The defect formation energy and maximum shift of a host atom of 18 lithium interstitials were calculated with PBEsol in GPAW, and the results are collected in the following table.

```
crystal,crystal structure,defect,defect formation energy (eV),max. shift of a host atom (Å)
GaInS3,R32,"Li interstitial, cell of 31 atoms",-1.10,0.3
GeS2,I-42d,"Li interstitial, cell of 31 atoms",-0.79,0.2
AlCuTe2,R3m,"Li interstitial, cell of 29 atoms",-0.51,0.1
Ga5BAs6,P3m1,"Li interstitial, cell of 49 atoms",-0.40,0.6
Ga2SbAs,P-4m2,"Li interstitial, +2.4% biaxial strain in the (001) plane, cell of 33 atoms",-0.35,0.1
Pb2SeS,R-3m,"Li interstitial, cell of 29 atoms",-0.34,0.3
Si5GeSn6,Cm,"Li interstitial, cell of 25 atoms",-0.30,0.1
SnPb2Se3,P-3m1,"Li interstitial, cell of 25 atoms",-0.22,0.3
Cd6SeS5,P3m1,"Li interstitial, cell of 37 atoms",-0.11,0.2
Mg2Ge,antifluorite,"Li interstitial, cell of 25 atoms",0.02,0.1
Si2GeSn,P-4m2,"Li interstitial, cell of 33 atoms",0.03,0.1
Si5Ge5Sn4,Cm,"Li interstitial, cell of 29 atoms",0.04,0.1
Si,diamond,"Li interstitial, cell of 55 atoms",0.15,0.1
AlGa4As5,I-4,"Li interstitial, cell of 31 atoms",0.29,0.1
GaAs,Pa-3,"Li interstitial, cell of 33 atoms",0.54,0.3
Li,R-3m,"Li interstitial, cell of 49 atoms",0.65,1.2
InB2AsP2,I-4m2,"Li interstitial, cell of 31 atoms",0.96,0.2
GaB2As3,P3m1,"Li interstitial, cell of 25 atoms",0.98,0.1
```

The defect formation energy ranges from -1.10 eV for the Li interstitial in GaInS3 up to 0.98 eV for the Li interstitial in GaB2As3. Sorting the crystals by defect formation energy leaves the maximum shift of a host atom scattered, so within this table the two are not clearly related. All defects considered here are neutral, and their energies are given for atoms exchanged with the pure elements.